Listed below are 8 crystals that contain titanium together with their elastic constant C44, Young's modulus and elastic constant C13. All values were obtained from MACE-MPA-0 calculations performed in MACE.

| crystal | C44 (GPa) | Young's modulus (GPa) | C13 (GPa) |
|---|---|---|---|
| Sc6TiTe2 (P-62m) | 41.2 | 63.5 | 43.3 |
| Ti3W2Si3 (P6_3/mcm) | 74.0 | 280.6 | 74.0 |
| ScTi6Nb (P-6m2) | 31.5 | 66.6 | 84.7 |
| Ti4AlInP2 (P-6m2) | 89.8 | 140.9 | 91.4 |
| Ti2Co3Ag (R-3m) | 46.5 | 139.1 | 98.2 |
| TiCo8Mo3 (P-4m2) | 77.4 | 201.1 | 133.8 |
| TiTaNb2C3 (R3m) | 5.5 | 123.7 | 149.6 |
| HfTiMoN3 (I4mm) | 77.5 | 290.3 | 172.1 |

Within the table, the Young's modulus is highest for HfTiMoN3, at 290.3 GPa, and lowest for Sc6TiTe2, at 63.5 GPa. As a tendency, the Young's modulus is higher for crystals whose elastic constant C44 is higher. The tendency does not hold for Sc6TiTe2 and TiTaNb2C3. Although the elastic constant C44 of Sc6TiTe2 is higher (41.2 GPa compared with 5.5 GPa), its Young's modulus, 63.5 GPa, is lower than that of TiTaNb2C3, 123.7 GPa.